Data for films with (110) faces: density of states near the Fermi level and surface energy

Listed below are 21 films with (110) faces with their density of states near the Fermi level and surface energy. All values were computed with PBE using the unnamed plane-wave code.

| crystal | crystal structure | film | DOS within 0.2 eV of the Fermi level (states/eV per atom) | surface energy (J/m²) |
|---|---|---|---|---|
| ScTaFeCo(110) | P4mm | 4.3 Å | 1.10 | 1.85 |
| CuAuPtRu(110) | Pmm2 | 6.7 Å | 1.16 | 1.43 |
| FeCo(110) | CsCl type | 10.1 Å | 0.65 | 2.31 |
| TiVSi2Ge2(110) | F222 | 4.2 Å | 0.62 | 1.26 |
| In2Au(110) | antifluorite | 11.8 Å | 0.42 | 0.52 |
| MnCo2Ni(110) | Pmm2 | 8.2 Å | 1.23 | 1.99 |
| Sc2CN(110) | P4/mmm | 11.5 Å | 0.52 | 1.22 |
| WAs2(110) | C2/m | 12.4 Å | 0.56 | 0.98 |
| AlCu3(110) | Fm-3m | 8.3 Å | 0.35 | 1.35 |
| Ni2Si(110) | antifluorite | 13.2 Å | 0.57 | 1.56 |
| TiW2(110) | C2/m | 7.8 Å | 1.12 | 2.96 |
| LaC2(110) | I4/mmm | 8.4 Å | 0.34 | 0.53 |
| Fe2NiRu(110) | P4/mmm | 6.3 Å | 1.53 | 2.10 |
| IrWO5(110) | Amm2 | 5.5 Å | 0.64 | 0.69 |
| NbN(110) | zinc blende | 16.8 Å | 0.47 | 0.33 |
| MnFeCoNi(110) | P4mm | 6.1 Å | 0.75 | 2.02 |
| ZrSi2(110) | Fddd | 4.4 Å | 0.43 | 1.70 |
| W(110) | bcc | 13.5 Å | 0.63 | 3.28 |
| In2TeSe(110) | P4/mmm | 9.2 Å | 0.43 | 0.15 |
| AlRu(110) | CsCl type | 8.5 Å | 0.87 | 2.22 |
| Ti2MnCo(110) | P4/mmm | 8.4 Å | 0.83 | 2.41 |

A higher density of states near the Fermi level mostly goes with a higher surface energy in these crystals. The trend does not hold for CuAuPtRu(110) relative to W(110): density of states near the Fermi level 1.16 states/eV per atom against 0.63 states/eV per atom, surface energy 1.43 J/m² against 3.28 J/m². The crystal with the higher density of states near the Fermi level thus has the lower surface energy. A further exception is IrWO5(110). Its density of states near the Fermi level of 0.64 states/eV per atom is higher than the 0.43 states/eV per atom of ZrSi2(110), yet its surface energy of 0.69 J/m² is lower than the 1.70 J/m² of ZrSi2(110). FeCo(110) and IrWO5(110) have almost the same density of states near the Fermi level (0.65 states/eV per atom and 0.64 states/eV per atom) but clearly different surface energy (2.31 J/m² and 0.69 J/m²).